**Crystals with the cubic perovskite structure: calculated minimum direct gap and elastic constant C11**

For 6 crystals with the cubic perovskite structure, the minimum direct gap and elastic constant C11 listed here were calculated with AM05, using VASP.

```
crystal  minimum direct gap (eV)  C11 (GPa)
BaZrO3                     3.341        314
BaTiO3                     1.815        307
BaSnO3                     1.213        282
CsGeI3                     0.470         43
CsSnI3                     0.323         39
CsPbI3                     1.353         38
```

With 3.341 eV, BaZrO3 has the largest minimum direct gap in the table, and CsSnI3 has the smallest, at 0.323 eV. A larger minimum direct gap is, for the most part, accompanied by a higher elastic constant C11.

For CsPbI3, the minimum direct gap of 1.353 eV exceeds the 0.470 eV of CsGeI3, yet its elastic constant C11 is lower, 38 GPa against 43 GPa, contrary to the trend. The 3 crystals that contain oxygen have a mean minimum direct gap of 2.123 eV, the others one of 0.715 eV. In the series CsGeI3 0.470 eV, CsSnI3 0.323 eV, CsPbI3 1.353 eV, the minimum direct gap follows no steady direction.